## Computed values of band gaps for crystals that contain cadmium

The table below lists the band gaps of 8 crystals that contain cadmium, as I calculated them with LDA (VWN) in FLEUR. For the structures I relied on a prior relaxation with PBEsol. Unlike the other columns, the mean atomic mass comes from the formula, not from the calculations.

| crystal | mean atomic mass (u) | band gap (eV) |
|---|---|---|
| Zn5Cd3 (Pmm2) | 83.0 | 0.0 |
| Zn3CdTe4 (P-43m) | 102.4 | 0.9 |
| CdAg (CsCl type) | 110.1 | 0.0 |
| CdTe (P3_121) | 120.0 | 0.0 |
| Cd2AsH (P4/mmm) | 75.2 | 0.0 |
| Cd2HgF6 (P-3m1) | 59.9 | 1.7 |
| CdSn2Cl6 (P-31m) | 62.5 | 1.4 |
| Zn3CdS4 (P-43m) | 54.6 | 1.6 |

The mean atomic mass and the band gap tend to move in opposite directions, with some exceptions. One deviation concerns Zn3CdTe4 and Cd2AsH: with 102.4 u against 75.2 u, Zn3CdTe4 has the higher mean atomic mass, yet its band gap, 0.9 eV, is larger than the 0.0 eV of Cd2AsH. As usual for LDA (VWN), the calculated band gaps are likely smaller than measured ones.